Ionisation energy, minimum direct gap and electron affinity for films that contain aluminium

Here we collect 6 films that contain aluminium. For each one the table gives the ionisation energy, minimum direct gap and electron affinity, calculated with PBE+D3 using GPAW 26.7.0. Structure relaxation was done beforehand, using LDA.

```
crystal                crystal structure                    film  ionisation energy (eV)  minimum direct gap (eV)  electron affinity (eV)
AlGaO3(001)                         C2/m                  22.0 Å                    6.81                     1.83                   5.123
Al2Ga2In2As5P(11-20)                   –   8 Å, P at the surface                    5.16                     1.42                   4.031
Al2Ga2In2SbAs5(11-20)                  –  8 Å, Sb at the surface                    4.94                     1.41                   3.953
AlGaInAs3(11-20)                       –  8 Å, As at the surface                    5.07                     1.39                   3.990
Al2Ga2In2As5N(11-20)                   –   8 Å, N at the surface                    5.04                     0.96                   4.078
Al3AsP2(100)                        Imm2                   5.8 Å                    5.49                     0.54                   5.133
```

If you compare pairs of crystals, the one with the higher ionisation energy mostly also has the larger electron affinity. Compare AlGaO3(001) with Al3AsP2(100): AlGaO3(001) has a higher ionisation energy (6.81 eV versus 5.49 eV), and still its electron affinity of 5.123 eV is smaller than the 5.133 eV of Al3AsP2(100). Al3AsP2(100) comes out on top in electron affinity, at 5.133 eV, while Al2Ga2In2SbAs5(11-20) sits at the bottom with 3.953 eV.